Point defects in crystals that contain scandium: change in volume per atom and distance to the site's neighbours

This table holds calculated change in volume per atom and distance to the site's neighbours for 9 point defects in crystals that contain scandium. The method was SevenNet-l3i5, and the program SevenNet.

```
crystal    crystal structure                      defect  change in volume (%)  mean distance to neighbours (Å)
ScAlN2                  P3m1   O-doped, cell of 36 atoms                 0.240                             2.10
Sc3InN4               P4/mmm   C-doped, cell of 32 atoms                 0.450                             2.29
ScNbCS                   R3m                       25% B                 1.454                             2.35
YScGa4N6                  Cm                     16.7% C                 1.746                             2.20
Y2Sc2InN5                R3m  Pb-doped, cell of 40 atoms                 1.127                             2.41
Sc5InN6                P-3m1   O-doped, cell of 36 atoms                 0.024                             2.31
Sc4C3                   R-3m                     16.7% N                -2.569                             2.41
La3ScO6                   R3  Hf-doped, cell of 30 atoms                -0.884                             2.14
Sc7InN8                 P2/m                    7.14% Zr                 0.591                             2.26
```

In this table the distance to the site's neighbours and the change in volume per atom show no clear relation.